# Mean nearest-neighbour distance and density of states near the Fermi level of films with (001) faces

PBEsol calculations with Quantum ESPRESSO were performed for 8 films with (001) faces, and the resulting mean nearest-neighbour distance and density of states near the Fermi level are given in the table.

\begin{tabular}{lrrrr}
\hline
crystal & crystal structure & film & mean nearest-neighbour distance (Å) & DOS within 0.2 eV of the Fermi level (states/eV per atom) \\
\hline
TaNiB2(001) & Pnma & 4.1 Å & 1.9320 & 0.578 \\
Al2CoNi(001) & P2\_1 & 4.6 Å & 2.3404 & 0.753 \\
RhSn(001) & P2\_13 & 7.7 Å & 2.6321 & 0.607 \\
ReW2(001) & Fmmm & 19.9 Å & 2.6711 & 0.850 \\
FeCo5(001) & P2/m & 6.0 Å & 2.4313 & 1.028 \\
Ti(001) & fcc & 8.1 Å & 2.7316 & 1.800 \\
Ir(001) & fcc & 5.8 Å & 2.6483 & 1.179 \\
LaC2(001) & I4/mmm & 19.6 Å & 1.7189 & 0.320 \\
\hline
\end{tabular}

As a general tendency, crystals whose density of states near the Fermi level is higher also have a larger mean nearest-neighbour distance. An exception is provided by Al2CoNi(001) and RhSn(001): Al2CoNi(001) has the higher density of states near the Fermi level (0.753 states/eV per atom against 0.607 states/eV per atom), yet its mean nearest-neighbour distance is smaller (2.3404 Å against 2.6321 Å). The upper end of the mean nearest-neighbour distance range is occupied by Ti(001) (2.7316 Å) and the lower end by LaC2(001) (1.7189 Å).